### Crystals of space group R-3m that contain aluminium and their calculated density, volume per atom and formation energy

We used the unnamed code with r2SCAN to calculate the density, volume per atom and formation energy of 13 crystals of space group R-3m that contain aluminium, and the table summarizes what came out. The mean atomic mass needs no calculation, as it follows from the formula alone.

| crystal | mean atomic mass (u) | density (g/cm³) | volume per atom (Å³) | formation energy (eV/atom) |
|---|---|---|---|---|
| AlAuTe2 | 120 | 8.22 | 24.21 | −0.17 |
| Al2In2CoAu | 90 | 7.72 | 19.35 | −0.21 |
| Ta6Al7 | 98 | 10.14 | 16.06 | −0.31 |
| Al2PN | 25 | 3.47 | 11.83 | −0.51 |
| Ta2Al3Ni | 84 | 9.50 | 14.61 | −0.52 |
| Nb5Al2C3 | 55 | 6.63 | 13.89 | −0.66 |
| TiNbAl2Ru4 | 75 | 8.75 | 14.21 | −0.80 |
| Zr2AlRh4As | 87 | 9.12 | 15.84 | −0.85 |
| Zr5Al2C3 | 55 | 5.48 | 16.56 | −0.85 |
| Hf2AlN | 99 | 10.52 | 15.70 | −1.10 |
| AlGaAu2O4 | 69 | 9.95 | 11.58 | −1.70 |
| AlGaAg2O4 | 47 | 6.80 | 11.49 | −1.80 |
| AlGaCu2O4 | 36 | 5.75 | 10.39 | −1.89 |

Across the table, the formation energy ranges from −1.89 eV/atom for AlGaCu2O4 to −0.17 eV/atom for AlAuTe2. As a rule, though not in every case, the crystals with a larger volume per atom are also those with a higher formation energy. A counterexample is Zr2AlRh4As, whose volume per atom (15.84 Å³) is larger than that of Al2PN (11.83 Å³) but whose formation energy (−0.85 eV/atom) is lower than the value for Al2PN (−0.51 eV/atom). The same holds for Zr5Al2C3 relative to Ta2Al3Ni, where the volume per atom is larger for Zr5Al2C3 (16.56 Å³ versus 14.61 Å³) while the formation energy is lower for Zr5Al2C3, at −0.85 eV/atom against −0.52 eV/atom. For the 3 crystals that contain gallium, the mean formation energy comes to −1.80 eV/atom, and for the rest it comes to −0.60 eV/atom. Each step down the group increases the formation energy, as the series AlGaCu2O4 −1.89 eV/atom, AlGaAg2O4 −1.80 eV/atom, AlGaAu2O4 −1.70 eV/atom shows.